I calculated the volume per atom, Young's modulus and maximum zone-centre phonon frequency without LO shift for 17 crystals of four elements with MACE-MPA-0, using MACE, and put the results in the table below.

| crystal | structure | volume per atom (Å³) | Young's modulus (GPa) | max. phonon at Γ, no LO shift (cm⁻¹) |
|---|---|---|---|---|
| K2MnPI | Ima2 | 33.21 | 16.33 | 326 |
| ZrZnCu2Se4 | I-42m | 23.91 | 27.20 | 239 |
| MgCd3HgTe5 | Imm2 | 36.47 | 33.14 | 236 |
| Mg2Hg2SeS3 | R3m | 26.12 | 44.57 | 348 |
| Na7AgB4O10 | P1 | 12.14 | 55.60 | 1299 |
| Mg2GeH2O5 | Imm2 | 12.81 | 57.58 | 3626 |
| ZrSi4Ge4C | Imm2 | 20.15 | 61.78 | 479 |
| Al2In2SbP3 | Pm | 25.40 | 73.37 | 363 |
| Zr2HfSiO8 | I-42m | 11.03 | 86.11 | 765 |
| AlFeBi2O6 | R3 | 12.36 | 125.77 | 616 |
| Zn3CdSn2O8 | Imm2 | 12.74 | 126.01 | 641 |
| GdYCuO4 | Cmcm | 12.88 | 158.96 | 563 |
| AlGaAg2O4 | P-3m1 | 12.02 | 162.57 | 656 |
| Ba2TiRuO6 | C2/m | 13.76 | 164.61 | 612 |
| ZrNbSi2O8 | I-4 | 9.97 | 258.65 | 798 |
| NbWSi2Ge2 | Amm2 | 14.88 | 320.54 | 330 |
| TaNbAl2Fe4 | R-3m | 12.98 | 321.00 | 326 |

Broadly, the crystals with a larger volume per atom are the ones with a lower maximum zone-centre phonon frequency without LO shift, though there are exceptions. It doesn't hold for Mg2GeH2O5 and AlGaAg2O4. With 12.81 Å³ against 12.02 Å³, Mg2GeH2O5 has the larger volume per atom of the two, yet its maximum zone-centre phonon frequency without LO shift (3626 cm⁻¹) is higher than that of AlGaAg2O4 (656 cm⁻¹).

Al2In2SbP3 and TaNbAl2Fe4 are another exception: Al2In2SbP3 has the larger volume per atom (25.40 Å³ against 12.98 Å³), but its maximum zone-centre phonon frequency without LO shift is higher (363 cm⁻¹ against 326 cm⁻¹). Of all the crystals listed, Mg2GeH2O5 has the highest maximum zone-centre phonon frequency without LO shift and MgCd3HgTe5 the lowest maximum zone-centre phonon frequency without LO shift: 3626 cm⁻¹ and 236 cm⁻¹, respectively.